**Films that contain sulfur: mean nearest-neighbour distance and surface energy**

This table gathers calculated mean nearest-neighbour distance and surface energy for 11 films that contain sulfur. The calculations were done in MACE 0.3.16 with MACE-MPA-0.

```
crystal,crystal structure,film,mean nearest-neighbour distance (Å),surface energy (J/m²)
LaYS3(11-20),P3m1,9.0 Å,2.69,0.55
Zn2TeS(11-20),R3m,8.1 Å,2.40,0.18
LiPS3(110),C2/m,11.3 Å,2.13,0.04
Cd4PbS5(010),C2/m,5.8 Å,2.69,0.51
ScBS3(100),I-4m2,6.8 Å,2.08,0.37
NiSbS(001),P2_13,8.8 Å,2.39,0.52
GaInS3(010),Cm,5.8 Å,2.28,0.36
In2CS(11-20),R3m,7.7 Å,2.25,0.57
Zn2Cd2HgS5(11-20),R3m,6.1 Å,2.42,0.31
CoNiS2(10-10),P-3m1,8.7 Å,2.27,0.40
LiGaS2(100),Pna2_1,9.8 Å,2.27,0.48
```

With mean nearest-neighbour distances of 2.40 Å and 2.39 Å, Zn2TeS(11-20) and NiSbS(001) are nearly alike in this respect, yet the surface energy of Zn2TeS(11-20) is 0.18 J/m² and that of NiSbS(001) is 0.52 J/m². In this table the mean nearest-neighbour distance and the surface energy are not related in any clear way.